Calculations with PET-MAD-S 1.6 in UPET 0.3.1 supplied the densities shown for the 10 crystals of space group Cm that contain carbon in this table. No calculation lies behind the mean atomic mass, which is determined by the composition given in the formula.

```
crystal      mean atomic mass (u)  density (g/cm³)
Ta2V3CN4                    58.28           10.037
TiRuCN                      43.74            7.247
ZrHfSi2C4                   46.74            6.130
Ge5C3                       49.90            5.716
Si3SnC4                     31.38            4.442
Si7Ge2Sn3C2                 51.57            4.306
Si2GeC                      35.20            3.878
Si9GeC4                     26.67            3.169
Si5C3                       22.06            2.966
Si8GeC3                     27.78            2.893
```

The density ranges from 2.893 g/cm³ for Si8GeC3 to 10.037 g/cm³ for Ta2V3CN4. There is a broad tendency for the density to follow the mean atomic mass, so that a higher mean atomic mass mostly comes with a higher density. Among the crystals that break the pattern are Si7Ge2Sn3C2 and TiRuCN, where a higher mean atomic mass for Si7Ge2Sn3C2 (51.57 u against 43.74 u) goes with a lower density (4.306 g/cm³ against 7.247 g/cm³). The lower density of Si7Ge2Sn3C2 follows from its atoms taking up more room than those of TiRuCN, 19.89 Å³ against 10.02 Å³ per atom, which outweighs their greater mass. The 7 crystals that contain silicon have a mean density of 3.969 g/cm³, while the remaining ones average 7.667 g/cm³.